The table lists the density, minimum direct gap and mean nearest-neighbour distance of 15 crystals that contain titanium, calculated with optB88-vdW in CP2K. No calculation is needed for the mean atomic mass, which follows from the formula.

```
crystal       structure  density (g/cm³)  mean atomic mass (u)  minimum direct gap (eV)  mean nearest-neighbour distance (Å)
BaTiSe3            P3m1             5.09                 84.42                     0.61                                 2.74
TiPdGe     half-Heusler             7.05                 75.64                     1.41                                 2.59
ZrTiS4            P-3m1             3.50                 44.56                     0.41                                 2.51
Ba2TiPbO6         Fm-3m             7.06                 62.57                     1.27                                 2.20
BaTiO3         P6_3/mmc             5.71                 46.64                     1.74                                 2.16
ZrTiPb2O6          P4mm             7.66                 64.95                     2.08                                 2.09
SrCaTi2O6         I-42m             4.50                 31.94                     2.15                                 2.08
Hf3TiO8            Immm             8.21                 59.28                     2.48                                 2.02
TiO2          CdI2 type             3.79                 26.62                     2.57                                 1.98
HfTi3O8            C222             5.12                 37.51                     2.21                                 1.95
Ti3GeO8            P2/m             4.57                 28.69                     1.54                                 1.94
TiZnF6              R-3             3.77                 28.40                     4.18                                 1.91
TiO2           P4_2/nmc             4.41                 26.62                     2.47                                 1.90
TiSi3O8            C2/m             4.17                 21.68                     1.70                                 1.80
Hf2TiSiO8         I-4m2             6.78                 46.74                     3.60                                 1.78
```

Where the density is higher, the mean atomic mass is mostly higher too. Compare Hf3TiO8 and BaTiSe3: the density is 8.21 g/cm³ for Hf3TiO8 and 5.09 g/cm³ for BaTiSe3, while the mean atomic mass is 59.28 u and 84.42 u. So the crystal with the higher density here has the lower mean atomic mass. BaTiSe3 has the heavier atoms yet is the less dense of the two. Its atoms take up more room, with a volume per atom of 27.6 Å³ against 12.0 Å³ for Hf3TiO8. Since density is mean atomic mass divided by volume per atom, this larger volume accounts for the lower density.